For 9 crystals that contain boron I calculated the density, volume per atom and formation energy with rev-vdW-DF2 in VASP 6.6.1. The results are in the table that follows. Mean atomic masses are taken from the formulas, not from the calculations.

| crystal | mean atomic mass (u) | density (g/cm³) | volume per atom (Å³) | formation energy (eV/atom) |
|---|---|---|---|---|
| AlB7Sb8 (Pmm2) | 67 | 4.67 | 23.9 | 0.913 |
| AlB7As8 (Pmm2) | 44 | 3.78 | 19.3 | 0.506 |
| Al2B4Sb3N3 (P3m1) | 42 | 5.07 | 13.8 | 0.407 |
| B2SbN (C2/m) | 39 | 5.06 | 12.9 | 0.082 |
| B5Sb3N8 (Pmm2) | 33 | 4.18 | 13.2 | 0.016 |
| YAlBN3 (P3m1) | 28 | 4.38 | 10.7 | -0.677 |
| GaB3P2N2 (Pmm2) | 24 | 2.87 | 13.9 | -0.082 |
| AlB7P8 (Pmm2) | 22 | 2.16 | 16.9 | 0.137 |
| B2CO (P3m1) | 12 | 2.76 | 7.5 | -0.833 |

Sorting the table by volume per atom puts most crystals in a similar order by formation energy, so a larger volume per atom usually means a higher formation energy. Not every crystal fits. Compared with B2SbN, GaB3P2N2 has a larger volume per atom (13.9 Å³ versus 12.9 Å³) but a lower formation energy (-0.082 eV/atom versus 0.082 eV/atom). The 5 crystals that contain aluminium have a mean volume per atom of 16.9 Å³. For the others the mean is 11.9 Å³.

These results say nothing about whether each crystal can be made. Some of the listed ones exist only on paper.